This table gathers calculated values of volume per atom and density for 8 crystals of space group R-3c. The calculations used PBE and were run in VASP. We list the mean atomic mass for reference. It follows from the formula.

| crystal | mean atomic mass (u) | volume per atom (Å³) | density (g/cm³) |
|---|---|---|---|
| Be2B3 | 10.1 | 7.2 | 2.327 |
| Rb3H2 | 51.7 | 36.9 | 2.328 |
| Cs2Br3 | 101.1 | 58.9 | 2.850 |
| Ge2S3 | 48.3 | 20.3 | 3.947 |
| In3Se2 | 100.5 | 32.9 | 5.076 |
| Sb2Se3 | 96.1 | 31.2 | 5.119 |
| ZrBiS3 | 79.3 | 23.0 | 5.734 |
| TmAuB3 | 79.7 | 14.3 | 9.277 |

As a general tendency, the volume per atom is larger in crystals whose mean atomic mass is higher. For Sb2Se3 and Rb3H2 the pattern is reversed: Sb2Se3 leads in mean atomic mass (96.1 u against 51.7 u), yet its volume per atom is smaller (31.2 Å³ against 36.9 Å³). Cs2Br3 and In3Se2 have nearly the same mean atomic mass (101.1 u and 100.5 u) but clearly different volumes per atom (58.9 Å³ and 32.9 Å³).

As is usual for PBE, volumes are slightly larger than measured and densities slightly lower.